### Computed bulk modulus, Young's modulus and elastic constant C44 for crystals that contain chromium

Using UPET 0.3.1 at the PET-OMat-S level, I obtained the bulk modulus, Young's modulus and elastic constant C44 of 7 crystals that contain chromium, as listed below.

| crystal | bulk modulus (GPa) | Young's modulus (GPa) | C44 (GPa) |
|---|---|---|---|
| Cr3Mo3Sn2 (R32) | 145.78 | 172.36 | 83.09 |
| CrGaP (P-62m) | 146.06 | 122.01 | 39.89 |
| Sc2CrFeO6 (R3) | 174.05 | 199.76 | 83.54 |
| Ta8Cr (I4/mmm) | 191.79 | 111.34 | 35.05 |
| TiCrB (P-62m) | 203.23 | 301.07 | 138.65 |
| TaCrN2 (P-6m2) | 265.89 | 425.29 | 133.94 |
| V2CrWN2 (P4mm) | 280.09 | 336.42 | 101.83 |

In this table TiCrB has the highest elastic constant C44, 138.65 GPa, and Ta8Cr the lowest, 35.05 GPa. Crystals with a higher elastic constant C44 mostly have a higher Young's modulus as well. I note an exception in TiCrB and TaCrN2: TiCrB has the higher elastic constant C44 (138.65 GPa, against 133.94 GPa for TaCrN2), while its Young's modulus of 301.07 GPa is lower than the 425.29 GPa of TaCrN2.